Band gap, density and volume per atom of crystals of space group Fdd2

For this table we took 8 crystals of space group Fdd2 and ran PBEsol calculations in Quantum ESPRESSO to get their band gap, density and volume per atom. Mean atomic mass was taken straight from the formula rather than from the calculations.

\begin{tabular}{lrrrr}
\hline
crystal & band gap (eV) & mean atomic mass (u) & density (g/cm³) & volume per atom (Å³) \\
\hline
TaNbN2 & 0.00 & 75.47 & 11.8 & 10.635 \\
ZrHfN2 & 0.00 & 74.43 & 10.7 & 11.583 \\
VGeSn & 0.00 & 80.76 & 7.9 & 16.893 \\
Sr2AlPd2 & 0.00 & 83.01 & 5.8 & 23.860 \\
Sr3As4 & 0.52 & 80.36 & 4.8 & 27.702 \\
P2Se5 & 0.47 & 65.26 & 3.8 & 28.160 \\
P2O5 & 5.45 & 20.28 & 2.6 & 13.008 \\
P2S5 & 1.43 & 31.75 & 2.1 & 24.537 \\
\hline
\end{tabular}

Crystals whose density was higher usually had a band gap that was smaller, with some exceptions. An exception we marked was Sr3As4. Its density of 4.8 g/cm³ was higher than the 3.8 g/cm³ of P2Se5, but its band gap of 0.52 eV came out larger than the 0.47 eV of P2Se5.